Crystals of four elements: formation energy and density of states near the Fermi level

Calculated values of formation energy and density of states near the Fermi level are given for 12 crystals of four elements. The calculations used PBE in GPAW. The mean atomic mass is fixed by the formula and does not depend on the calculations.

| crystal | structure | formation energy (eV/atom) | mean atomic mass (u) | DOS within 0.2 eV of the Fermi level (states/eV per atom) |
|---|---|---|---|---|
| BaHfInGe2 | Cmmm | -0.325 | 115.2 | 0.39 |
| AlCo2Ag2Bi | P3m1 | 0.185 | 94.9 | 1.16 |
| Ba3Hf3Al2O2 | P-4m2 | -0.674 | 103.3 | 0.52 |
| HfNi3Si3Ge | Pm | -0.401 | 63.9 | 0.40 |
| MgTiOs2C4 | P4mm | 0.442 | 62.6 | 0.48 |
| Zn4GaAuOs2 | R-3m | 0.256 | 113.6 | 0.37 |
| Co2Ni2SiGe | P3m1 | -0.294 | 56.0 | 0.75 |
| TiTaAlC | P6_3mc | -0.693 | 67.0 | 0.34 |
| CaLaCu4Ge4 | C2/m | -0.466 | 72.4 | 0.33 |
| CaCuSO | Cmcm | -1.335 | 37.9 | 0.60 |
| TaNbMnCr3 | R3m | -0.105 | 80.8 | 1.39 |
| ZrHfCuP | P2_1/m | -0.826 | 91.1 | 0.65 |

The density of states near the Fermi level of TaNbMnCr3 is the highest in the table, at 1.39 states/eV per atom, and that of CaLaCu4Ge4 the lowest, at 0.33 states/eV per atom. In this table the density of states near the Fermi level and the formation energy show no clear relation. Whether each of these crystals can actually be made is not settled by such calculations. Some are known only on paper.